The table below lists the Fermi velocity and minimum optical phonon frequency of 11 crystals that contain silicon, calculated with PBEsol in the unnamed plane-wave code.

| crystal | structure | mean Fermi velocity (×10⁵ m/s) | min. optical phonon at Γ (cm⁻¹) |
|---|---|---|---|
| PdIrSi2 | P4/mmm | 5.0 | 60.36 |
| WSiC2 | R3m | 3.4 | 133.21 |
| Si3C | P-4m2 | 4.0 | 178.70 |
| Nb2SiC | R-3m | 4.9 | 162.14 |
| Cd2Si | antifluorite | 9.4 | 102.98 |
| Si2GeC | P3m1 | 5.5 | 102.83 |
| TiVSiGe | Pm | 3.4 | 70.87 |
| Ti2SiC | R-3m | 4.1 | 201.01 |
| Ti2SiGe | P2/m | 3.5 | 101.04 |
| RuSi | WC type | 6.5 | 271.79 |
| PdPtSi | I-4m2 | 6.8 | 175.42 |

The 3 crystals that contain titanium have a mean Fermi velocity of 3.7 ×10⁵ m/s. For the remaining crystals it is 5.7 ×10⁵ m/s. The values of minimum optical phonon frequency show no clear dependence on Fermi velocity here.